Results for crystals of two elements: formation energy, density of states near the Fermi level and Fermi velocity

This table gives calculated values of the formation energy, density of states near the Fermi level and Fermi velocity for 10 crystals of two elements. The calculations used LDA and were carried out in SIESTA.

```
crystal             formation energy (eV/atom)  DOS within 0.2 eV of the Fermi level (states/eV per atom)  mean Fermi velocity (×10⁵ m/s)
CuAg (Pmmn)                               0.15                                                        0.3                            10.0
NbB2 (P6/mmm)                            -0.84                                                        0.3                             8.4
HgSe (I4/mmm)                            -0.16                                                        0.4                             7.4
PdTe (NiAs type)                         -0.30                                                        0.5                             6.0
FeW3 (Fm-3m)                              0.16                                                        0.6                             3.1
BeAu (R-3m)                               0.09                                                        0.3                             9.5
CoAs (NiAs type)                         -0.28                                                        0.6                             4.8
PdBi2 (I4/mmm)                           -0.18                                                        0.4                             9.2
TaS2 (R-3m)                              -1.30                                                        0.5                             5.5
Mn3Ge (Cu3Au type)                        0.03                                                        1.1                             1.9
```

Within this table, the formation energy and the Fermi velocity show no clear relation to each other. Of all the entries, FeW3 shows the highest formation energy (0.16 eV/atom), while TaS2 shows the lowest formation energy (-1.30 eV/atom).